Crystals of four elements: density and volume per atom

For 10 crystals of four elements, the table gives density and volume per atom as calculated with MACE-MPA-0 in MACE. Only the formula is needed for the mean atomic mass, so this column is not a calculated result. These calculations say nothing about whether each crystal can be made, and a few exist only on paper.

```
crystal      structure  density (g/cm³)  mean atomic mass (u)  volume per atom (Å³)
Na6CuAuO4         Cmmm              3.6                  38.5                  17.9
Cs2Ge2I3Br3       Pmmm              4.3                 103.1                  39.9
Ga8SbAsP6           Cm              4.4                  58.8                  22.2
K2Ta2P3Cl3        Amm2              4.6                  63.9                  23.1
CaLi2ZrAs4        P4mm              4.8                  55.6                  19.2
ZnCdSeS         Pmc2_1              4.8                  72.2                  24.9
K2TaVO6           Amm2              5.2                  40.6                  12.9
ZnCdSnO4        Pmc2_1              6.8                  51.5                  12.5
Co3NiSi3Ge        Amm2              7.0                  49.0                  11.7
NbAl5AgW2         Fmm2              8.2                  78.2                  15.9
```

Of the crystals in the table, Cs2Ge2I3Br3 has the largest volume per atom, 39.9 Å³, and Co3NiSi3Ge the smallest volume per atom, 11.7 Å³. In most cases, the density is lower where the volume per atom is larger.

ZnCdSeS runs against this: its volume per atom is larger than that of Na6CuAuO4 (24.9 Å³ against 17.9 Å³), yet its density, 4.8 g/cm³, is higher than the 3.6 g/cm³ of Na6CuAuO4. Density equals mean atomic mass divided by volume per atom. ZnCdSeS has the larger volume per atom, but its atoms average 72.2 u against 38.5 u for Na6CuAuO4, which makes ZnCdSeS the denser of the two. NbAl5AgW2 and ZnCdSnO4 also go against the tendency. The volume per atom of NbAl5AgW2 is larger, 15.9 Å³ compared with 12.5 Å³, but the density of NbAl5AgW2 is higher, 8.2 g/cm³ compared with 6.8 g/cm³. In NbAl5AgW2 the atoms take up more room than in ZnCdSnO4, yet NbAl5AgW2 is denser. The heavier average atom accounts for this: 78.2 u for NbAl5AgW2 against 51.5 u for ZnCdSnO4, and density is mean atomic mass over volume per atom. For the 3 crystals that contain oxygen, the mean volume per atom comes to 14.4 Å³. The other crystals give a mean of 22.4 Å³.